Band gaps for a set of crystals of space group I2_12_12_1

This file holds band gaps for 8 crystals of space group I2_12_12_1. The values come from SCAN calculations run in VASP 6.6.1. The crystal structures were relaxed with r2SCAN before these calculations. Note on mean atomic mass: it is derived from the formula alone.

```
crystal  band gap (eV)  mean atomic mass (u)
Cd2SeS            1.14                  84.0
LaHfNO2           2.84                  72.7
HfSnS4            0.81                  70.9
ZnGeAsP           1.09                  61.0
MgSnSeC           0.59                  58.5
LaZrNO2           2.66                  55.2
LaGeNO2           0.36                  51.5
LaTiNO2           1.63                  46.6
```

In this table, the band gap says little about the mean atomic mass. LaHfNO2 has the largest band gap in the table, 2.84 eV. LaGeNO2 has the smallest band gap, 0.36 eV. In the series LaTiNO2 1.63 eV, LaZrNO2 2.66 eV, LaHfNO2 2.84 eV, one element moves down its group. The band gap rises at each step. Mean band gap: 1.87 eV for the 4 crystals that contain lanthanum, 0.91 eV for the others.